# Calculated transverse speed of sound, minimum direct gap and Young's modulus across crystals of two elements

The table lists the transverse speed of sound, minimum direct gap and Young's modulus of 12 crystals of two elements, which we calculate with PBEsol in the unnamed plane-wave code.

| crystal | structure | transverse speed of sound (km/s) | minimum direct gap (eV) | Young's modulus (GPa) |
|---|---|---|---|---|
| Bi2Se3 | P-3m1 | 1.3 | 0.4 | 32.7 |
| SiGe | wurtzite | 3.8 | 0.4 | 138.2 |
| ZrSe2 | P2_1/c | 2.2 | 0.5 | 70.9 |
| CdTe | wurtzite | 1.5 | 0.7 | 37.0 |
| SiGe | C2/m | 3.8 | 0.8 | 137.6 |
| RuP2 | Pnnm | 4.8 | 1.0 | 358.1 |
| Ga4C3 | R-3m | 4.1 | 1.2 | 249.3 |
| Y2Se3 | P-3m1 | 1.7 | 1.5 | 40.6 |
| BaS | rock salt | 2.4 | 2.1 | 65.7 |
| ScN | zinc blende | 3.6 | 2.4 | 120.9 |
| SiC4 | R-3m | 9.0 | 2.7 | 625.7 |
| ZrO2 | P2_1/c | 3.9 | 3.6 | 234.0 |

Where the transverse speed of sound is higher, the Young's modulus is usually higher too. One exception involves BaS and ZrSe2. The transverse speed of sound of BaS is higher (2.4 km/s against 2.2 km/s), but its Young's modulus is lower (65.7 GPa against 70.9 GPa).